# Crystals of space group P-3m1: minimum direct gaps

We calculate the minimum direct gaps of 13 crystals of space group P-3m1 with G0W0@PBE, running ABINIT 10.8.3, and collect the results in this table. We take the crystal structures from relaxations carried out with r2SCAN. Unlike the other columns, the mean atomic mass follows from the formula rather than from the calculations.

```
crystal,minimum direct gap (eV),mean atomic mass (u)
Sc3C2F,0.903,29.6
Sc3C2Cl,0.946,32.4
Sc3C2Br,1.035,39.8
Sc3C2I,1.134,47.6
K2PtC2,1.623,59.5
Mg3Sb2,1.689,63.3
CaMg2Sb2,2.103,66.4
CsAu3Se2,2.841,147.0
Ba3SeO2,3.062,87.2
Sr3SeO2,3.203,62.3
Sc2InN3,3.218,41.1
La2O3,5.318,65.2
K3I2Cl,6.029,67.8
```

The minimum direct gap ranges from 0.903 eV for Sc3C2F to 6.029 eV for K3I2Cl. The data show a tendency for the mean atomic mass to follow the minimum direct gap, so crystals with a larger minimum direct gap mostly show a higher mean atomic mass. The tendency does not hold for Sc2InN3 and Mg3Sb2. Although Sc2InN3 has a larger minimum direct gap (3.218 eV, against 1.689 eV for Mg3Sb2), its mean atomic mass of 41.1 u is lower than the 63.3 u of Mg3Sb2. The minimum direct gap rises steadily as one element moves down its group: Sc3C2F 0.903 eV, Sc3C2Cl 0.946 eV, Sc3C2Br 1.035 eV, Sc3C2I 1.134 eV. The 5 crystals that contain carbon have a mean minimum direct gap of 1.128 eV. The others average 3.433 eV.